Calculated maximum shift of a host atom, outward shift of the neighbours and defect formation energy of point defects in crystals that contain nitrogen

Calculations with MACE-MPA-0 in MACE give the maximum shift of a host atom, outward shift of the neighbours and defect formation energy of the 8 point defects in crystals that contain nitrogen listed below.

```
crystal    crystal structure                                               defect  max. shift of a host atom (Å)  mean outward shift of neighbours (Å)  defect formation energy (eV)
Al4GaN5                  R3m                  Al-on-Ga antisite, cell of 40 atoms                            0.1                                -0.049                         -1.87
Zr3HfN4                 C2/m  N vacancy (next to 1 Hf and 5 Zr), cell of 31 atoms                            0.1                                 0.040                          3.05
TaW7N8                    Pm            W vacancy (site 1 of 7), cell of 31 atoms                            0.1                                 0.029                         -0.46
Ti4C3N                 Pm-3m                          N vacancy, cell of 31 atoms                            0.1                                 0.118                          2.79
ZrTiN2                 P-6m2                         Ti vacancy, cell of 35 atoms                            0.1                                 0.108                          4.30
YSc3Al2N6               P3m1           Sc vacancy (site 2 of 3), cell of 47 atoms                            0.1                                 0.127                          7.57
HfMoCN                   P-6    Mo-on-Hf antisite (3-fold site), cell of 36 atoms                            0.2                                -0.148                          2.24
Al2PN                   R-3m                         Al vacancy, cell of 27 atoms                            0.5                                 0.035                         -0.76
```

The highest defect formation energy belongs to the Sc vacancy in YSc3Al2N6 (7.57 eV), the lowest defect formation energy to the Al-on-Ga antisite in Al4GaN5 (-1.87 eV). Crystals with a larger outward shift of the neighbours mostly have a higher defect formation energy as well. The Al vacancy in Al2PN and the Mo-on-Hf antisite in HfMoCN go against the tendency. With 0.035 Å against -0.148 Å, the outward shift of the neighbours of the Al vacancy in Al2PN is larger, while its defect formation energy, -0.76 eV, is lower than that of the Mo-on-Hf antisite in HfMoCN, 2.24 eV.